The table below lists the Fermi velocity, formation energy and lattice parameter a of 9 crystals with the zinc-blende structure, all calculated with rev-vdW-DF2 in VASP.

```
crystal	mean Fermi velocity (×10⁵ m/s)	formation energy (eV/atom)	a (Å)
AsS	6.77	0.41	5.9291
HS	6.46	0.74	4.3950
NiSe	5.25	-0.19	5.3067
CuSe	5.22	-0.11	5.4701
CuS	4.88	-0.28	5.1849
CO	4.19	2.13	4.3455
GaTe	4.11	-0.02	6.5757
GeSe	3.66	0.05	6.3061
BiI	3.50	0.38	7.4855
```

There is no clear link between the lattice parameter a and the formation energy in these results.